This section collects longitudinal speed of sound, Poisson's ratio and density for 12 crystals that contain selenium. All values are my own PET-OMat-S results from UPET 0.3.1.

| crystal | structure | longitudinal speed of sound (km/s) | Poisson's ratio | density (g/cm³) |
|---|---|---|---|---|
| Pb6Te3Se2S | C2/m | 3.00 | 0.3010 | 7.821 |
| Hg2SeS | P3m1 | 2.96 | 0.3515 | 7.354 |
| Sn2Pb2Te3Se | I4/mmm | 3.09 | 0.2919 | 6.990 |
| InCuSe2 | Ima2 | 3.77 | 0.3272 | 5.510 |
| Ga4Ag2As2Se3S | C2 | 4.05 | 0.3106 | 5.138 |
| Zn6Te3Se2S | P3m1 | 3.95 | 0.2921 | 5.138 |
| Zn4Be2TeSe3S2 | Cm | 4.72 | 0.2719 | 4.623 |
| Mg3ZnSe4 | Pm-3m | 4.90 | 0.2264 | 4.582 |
| Mg2Cd2TeSe3 | C2 | 3.75 | 0.3392 | 4.417 |
| Mn2SeS | P3m1 | 4.48 | 0.3437 | 3.776 |
| Mg4Te2SeS | P3m1 | 4.20 | 0.3454 | 3.264 |
| Mg4Se3S | P-43m | 4.82 | 0.3462 | 2.929 |

Where the density is higher, the longitudinal speed of sound tends to be lower. Ga4Ag2As2Se3S and Mg2Cd2TeSe3 go against this: Ga4Ag2As2Se3S has the higher density of the two (5.138 g/cm³ against 4.417 g/cm³), yet its longitudinal speed of sound is higher (4.05 km/s against 3.75 km/s). Taking only the 4 crystals that contain magnesium, the mean density is 3.798 g/cm³, compared with 5.794 g/cm³ for all other entries. The density is highest for Pb6Te3Se2S and lowest for Mg4Se3S.